Computed Young's modulus, elastic constant C12 and mean nearest-neighbour distance for crystals that contain iridium

The table below lists the Young's modulus, elastic constant C12 and mean nearest-neighbour distance of 7 crystals that contain iridium, calculated with MACE-MPA-0 in MACE. The formula alone determines the mean atomic mass, so that column is not a result of the calculations.

| crystal | Young's modulus (GPa) | C12 (GPa) | mean atomic mass (u) | mean nearest-neighbour distance (Å) |
|---|---|---|---|---|
| MgIr2O4 (spinel) | 13.9 | 130.8 | 67.5 | 2.05 |
| ScVIr6B (F-43m) | 357.3 | 197.8 | 140.0 | 2.23 |
| Al3NiIrRu (P4mm) | 273.6 | 137.2 | 72.2 | 2.55 |
| TaIr6SiGe (P-6) | 121.8 | 324.4 | 159.4 | 2.59 |
| AlIr (CsCl type) | 289.3 | 211.3 | 109.6 | 2.61 |
| Mn3Al3IrSn (P-6m2) | 118.0 | 67.4 | 69.6 | 2.62 |
| HfIr (P4/mmm) | 110.9 | 152.4 | 185.4 | 2.84 |

In most cases a crystal with a higher mean atomic mass than another also has a higher elastic constant C12. One pair that goes against it is HfIr (mean atomic mass 185.4 u, elastic constant C12 152.4 GPa) and AlIr (mean atomic mass 109.6 u, elastic constant C12 211.3 GPa). HfIr has the higher mean atomic mass, yet its elastic constant C12 is lower. Among these crystals, Mn3Al3IrSn has the lowest elastic constant C12 (67.4 GPa) and TaIr6SiGe the highest (324.4 GPa).